Table: formation energy and mean nearest-neighbour distance of crystals that contain hafnium

The table below lists the formation energy and mean nearest-neighbour distance of 11 crystals that contain hafnium, calculated with rev-vdW-DF2 in CP2K 2026.2. The mean atomic mass is not a result of the calculations. It follows directly from the chemical formula.

```json
[
  {"crystal": "HfAg2MoF12", "structure": "Cmmm", "mean atomic mass (u)": 44.88, "formation energy (eV/atom)": -2.54, "mean nearest-neighbour distance (Å)": 1.97},
  {"crystal": "HfRh3Ir3As4", "structure": "Amm2", "mean atomic mass (u)": 123.96, "formation energy (eV/atom)": -0.22, "mean nearest-neighbour distance (Å)": 2.48},
  {"crystal": "Hf2Sn2TeS7", "structure": "Cm", "mean atomic mass (u)": 78.87, "formation energy (eV/atom)": -0.98, "mean nearest-neighbour distance (Å)": 2.56},
  {"crystal": "HfSeS", "structure": "R3m", "mean atomic mass (u)": 96.51, "formation energy (eV/atom)": -1.41, "mean nearest-neighbour distance (Å)": 2.58},
  {"crystal": "Hf5Se7S3", "structure": "Cm", "mean atomic mass (u)": 102.76, "formation energy (eV/atom)": -1.54, "mean nearest-neighbour distance (Å)": 2.60},
  {"crystal": "Hf3WSe8", "structure": "Pmm2", "mean atomic mass (u)": 112.59, "formation energy (eV/atom)": -0.97, "mean nearest-neighbour distance (Å)": 2.64},
  {"crystal": "HfTa3C2", "structure": "C2/m", "mean atomic mass (u)": 124.23, "formation energy (eV/atom)": -0.71, "mean nearest-neighbour distance (Å)": 2.20},
  {"crystal": "Hf2Ru3MoSi3", "structure": "Amm2", "mean atomic mass (u)": 93.38, "formation energy (eV/atom)": -0.72, "mean nearest-neighbour distance (Å)": 2.53},
  {"crystal": "HfSnSeS3", "structure": "Cm", "mean atomic mass (u)": 78.73, "formation energy (eV/atom)": -1.01, "mean nearest-neighbour distance (Å)": 2.58},
  {"crystal": "ZrHf4C5", "structure": "Immm", "mean atomic mass (u)": 86.52, "formation energy (eV/atom)": -1.12, "mean nearest-neighbour distance (Å)": 2.32},
  {"crystal": "HfTiN2", "structure": "Pmmn", "mean atomic mass (u)": 63.59, "formation energy (eV/atom)": -2.02, "mean nearest-neighbour distance (Å)": 2.16}
]
```

HfRh3Ir3As4 has the highest formation energy in the table, at -0.22 eV/atom, whereas the lowest formation energy belongs to HfAg2MoF12, at -2.54 eV/atom. The formation energy and the mean atomic mass broadly move together. A crystal with a higher formation energy will usually have a higher mean atomic mass, though not always. Hf2Sn2TeS7 and Hf5Se7S3 go against this tendency. The formation energy is higher for Hf2Sn2TeS7 (-0.98 eV/atom) than for Hf5Se7S3 (-1.54 eV/atom), whereas the mean atomic mass of Hf2Sn2TeS7, 78.87 u, is lower than that of Hf5Se7S3, 102.76 u. With a formation energy of -0.98 eV/atom, Hf2Sn2TeS7 is very close to Hf3WSe8 (-0.97 eV/atom), but the mean atomic mass differs markedly between the two (78.87 u against 112.59 u).